This table gives computed band gaps for 9 crystals of four elements. The calculations used PBE0 as implemented in PySCF. All structures had been relaxed with r2SCAN+D3(BJ) before these calculations. The calculations do not produce the mean atomic mass. We obtain it from the formula of each crystal.

```
crystal            mean atomic mass (u)  band gap (eV)
ZrHfSe2S2 (P3m1)                  81.96          2.073
ZrSnSe2S2 (P3m1)                  72.00          1.946
AlBPN (P-6m2)                     20.69          1.913
HfSnSe3S (P3m1)                   94.36          1.764
AlBAsN (P-6m2)                    31.68          1.625
ZrTiSe2S2 (P3m1)                  60.19          1.467
HfSnSe2S2 (P-3m1)                 86.54          1.464
ZnSnTeSe (P-6m2)                  97.67          1.333
AlBSbN (P-6m2)                    43.39          0.732
```

ZrHfSe2S2 has the largest band gap in the table, at 2.073 eV. AlBSbN has the smallest, at 0.732 eV. The table gives no clear link between the band gap and the mean atomic mass. Along the series AlBPN 1.913 eV, AlBAsN 1.625 eV, AlBSbN 0.732 eV, one element moves down its group. The band gap falls at each step.